### Computed work function, density of states near the Fermi level and mean nearest-neighbour distance of films that contain molybdenum

This log entry collects the work function, density of states near the Fermi level and mean nearest-neighbour distance of 11 films that contain molybdenum, calculated at the r2SCAN level in VASP.

| crystal | crystal structure | film | work function (eV) | DOS within 0.2 eV of the Fermi level (states/eV per atom) | mean nearest-neighbour distance (Å) |
|---|---|---|---|---|---|
| Ti5MoN6(100) | C2/m | 13.4 Å | 3.240 | 0.438 | 2.0627 |
| Ti2Mo2CN(010) | Imm2 | 4.2 Å | 3.759 | 0.621 | 2.0456 |
| W3Mo2(001) | C2/m | 5.0 Å | 3.801 | 0.844 | 2.5958 |
| HfMoN2(11-20) | P-6m2 | 4.4 Å | 3.899 | 0.688 | 2.0978 |
| Nb2MoSi6(001) | C222 | 6.5 Å | 3.912 | 0.881 | 2.5536 |
| Mo6C5(110) | C2/m | 8.8 Å | 3.978 | 0.411 | 2.0025 |
| WMoC2(11-20) | P-6m2 | 4.3 Å | 4.410 | 0.614 | 2.0773 |
| NbMo(110) | CsCl type | 13.6 Å | 4.540 | 0.789 | 2.7443 |
| WMo2(110) | I4/mmm | 8.9 Å | 4.725 | 0.809 | 2.6622 |
| TaWMo3(010) | Cm | 6.7 Å | 4.736 | 0.913 | 2.6766 |
| LiMoC2(11-20) | R-3m | 7.7 Å | 4.800 | 0.209 | 1.9446 |

There is a general tendency for a higher density of states near the Fermi level to come with a larger mean nearest-neighbour distance. An exception is Nb2MoSi6(001) against NbMo(110). Its density of states near the Fermi level is higher (0.881 states/eV per atom against 0.789 states/eV per atom), yet its mean nearest-neighbour distance is smaller (2.5536 Å against 2.7443 Å). Mean density of states near the Fermi level: 0.464 states/eV per atom for the 4 crystals that contain carbon, 0.766 states/eV per atom for all others.